### Formation energy, volume per atom and density across crystals of space group Pmmm that contain cobalt

This table gathers the formation energy, volume per atom and density of 17 crystals of space group Pmmm that contain cobalt, all computed at the PBEsol level with VASP 6.6.1.

```
crystal,formation energy (eV/atom),volume per atom (Å³),density (g/cm³)
CoPdPtW,0.02,13.7,16.468
CoNiPt2,-0.09,12.9,16.376
CoNiW2,0.02,12.8,15.688
Fe3Co3Pt2,-0.08,12.1,12.641
MnCoCuPt,-0.06,12.3,12.535
Ta2AlCo,-0.13,14.9,12.460
MnFeCo5Pt,0.01,11.2,11.089
NbCoCuAg,0.22,13.8,9.697
Cd2Co3Ni3N2,-0.11,10.9,9.206
Fe2Co3Ni3,-0.04,10.6,9.131
Al3Co4Ge,-0.52,11.4,7.112
Ti2TaCoSi4,-0.44,13.6,6.830
AlCoRh,-0.02,15.5,6.739
CoRu3Si8,-0.42,14.0,5.795
Co3PdSi8,-0.52,13.2,5.328
Co2NiRuSi8,-0.51,13.2,5.283
Co3NiSi8,-0.58,12.6,5.067
```

Of all the entries, NbCoCuAg shows the highest formation energy and Co3NiSi8 the lowest: 0.22 eV/atom against -0.58 eV/atom. There is a general tendency for the density to be higher where the formation energy is higher. One departure from the rule concerns NbCoCuAg and CoNiPt2. Although NbCoCuAg has the higher formation energy (0.22 eV/atom, compared with -0.09 eV/atom), its density of 9.697 g/cm³ is lower than the 16.376 g/cm³ of CoNiPt2. The comparison of AlCoRh with Ta2AlCo yields a further exception. Here AlCoRh shows the higher formation energy, -0.02 eV/atom against -0.13 eV/atom for Ta2AlCo, and still its density is lower, namely 6.739 g/cm³ rather than 12.460 g/cm³. The 5 crystals that contain silicon have a mean formation energy of -0.49 eV/atom, the others one of -0.07 eV/atom.